Below are the elastic constant C13, lattice parameter a and minimum optical phonon frequency of 14 crystals of space group P6_3/mmc that contain carbon, all calculated in UPET 0.3.1 at the PET-OMat-S level.

```
crystal    C13 (GPa)   a (Å)  min. optical phonon at Γ (cm⁻¹)
ScReC2         141.8  3.0579                             97.4
V3AlC2         112.9  2.9415                             84.8
AlMo3C2        168.1  3.0473                             54.7
Ti2TaAlC2       85.4  3.1122                             54.0
Nb2RuC         159.0  3.0920                             50.6
YIn3C3          50.6  3.7517                             44.5
Zr2HfC          57.2  3.2906                             42.2
HfNb2C          91.0  3.1478                             28.8
Ga2GeC          30.8  3.2178                             10.1
Zr2TaC2         74.9  3.2603                            -37.0
TaW2C2         234.9  3.0911                            -60.8
TaV2C2         145.8  3.0557                            -68.9
ScTl3C3         44.5  3.7596                           -160.2
TiIn3C3         57.1  3.5855                           -296.1
```

Broadly, elastic constant C13 and lattice parameter a run opposite, so a higher elastic constant C13 usually means a smaller lattice parameter a. The trend fails for TaW2C2 against V3AlC2. With the higher elastic constant C13 (234.9 GPa against 112.9 GPa), TaW2C2 has the larger lattice parameter a (3.0911 Å against 2.9415 Å). TaW2C2 has the highest elastic constant C13 in the table, 234.9 GPa, and Ga2GeC the lowest, 30.8 GPa. Imaginary phonon frequencies appear in the table with a negative sign. Where they occur, the structure is not stable in this form.